### Crystals of space group Fm-3m: effective electron mass and minimum direct gap

The 8 crystals of space group Fm-3m in the table are listed with their effective electron mass and minimum direct gap. These were obtained from calculations with WC in SIESTA 5.4.2. The geometries come from an earlier relaxation with r2SCAN. The mean atomic mass requires no calculation beyond the formula.

| crystal | mean atomic mass (u) | electron mass (mₑ) | minimum direct gap (eV) |
|---|---|---|---|
| Na3ScF6 | 23 | 0.599 | 5.871 |
| Na3InF6 | 30 | 0.574 | 4.927 |
| Cs2RbBiH6 | 57 | 0.348 | 2.035 |
| BaSrHf2O6 | 68 | 0.450 | 3.550 |
| Li2NbBiO6 | 41 | 0.262 | 0.801 |
| Na3GaF6 | 25 | 0.557 | 5.647 |
| Na3AlF6 | 21 | 0.560 | 6.233 |
| Li2TaNbO6 | 38 | 0.385 | 1.831 |

In the table, Na3AlF6 has the largest minimum direct gap, at 6.233 eV, and Li2NbBiO6 has the smallest minimum direct gap, at 0.801 eV. The effective electron mass and the minimum direct gap tend to rise together. Compare Na3ScF6 with Na3AlF6: the effective electron mass is 0.599 mₑ and 0.560 mₑ, so Na3ScF6 has the larger effective electron mass. The minimum direct gap of Na3ScF6 (5.871 eV) is nevertheless smaller than that of Na3AlF6 (6.233 eV). The values Na3AlF6 6.233 eV, Na3GaF6 5.647 eV, Na3InF6 4.927 eV show the minimum direct gap falling at every step down the group.